Using PBEsol in GPAW, I worked out the densities for 12 crystals that contain titanium, and these calculated values make up the table below. It should be said that the mean atomic mass is taken from the formula and is not an output of the calculations.

| crystal | structure | mean atomic mass (u) | density (g/cm³) |
|---|---|---|---|
| Ti2TaRu3 | P4/mmm | 97 | 11.0 |
| TiTa2VB4 | P2/m | 63 | 9.4 |
| Ti2TaPdSi4 | Pmmm | 62 | 7.1 |
| TiSn3O6 | P4/mmm | 50 | 6.6 |
| Ti2V2SiGe3 | Fmm2 | 55 | 6.3 |
| Ti2SiGe3 | C222 | 57 | 6.3 |
| HfTiNb2Si8 | P2 | 53 | 6.0 |
| TiAl5Rh | P4/mmm | 41 | 4.3 |
| Ti4GeC3 | P-43m | 38 | 4.2 |
| TiMoS5 | Pmn2_1 | 43 | 3.2 |
| TiSnO4 | Cc | 38 | 2.7 |
| TiGe3O8 | P3m1 | 33 | 2.5 |

In most cases a higher mean atomic mass goes with a higher density. Ti2V2SiGe3 goes against this. Its mean atomic mass is higher than that of TiSn3O6 (55 u against 50 u), yet its density is lower (6.3 g/cm³ against 6.6 g/cm³). The lower density of Ti2V2SiGe3 compared with TiSn3O6, despite its heavier atoms, is explained by the space they occupy: the volume per atom is 14.6 Å³ for Ti2V2SiGe3 and 12.6 Å³ for TiSn3O6. Since density is mean atomic mass over volume per atom, the larger volume more than offsets the extra mass. The density ranges from 2.5 g/cm³ for TiGe3O8 up to 11.0 g/cm³ for Ti2TaRu3. The 3 crystals that contain tantalum have a mean density of 9.2 g/cm³, whereas the others have a mean of 4.7 g/cm³.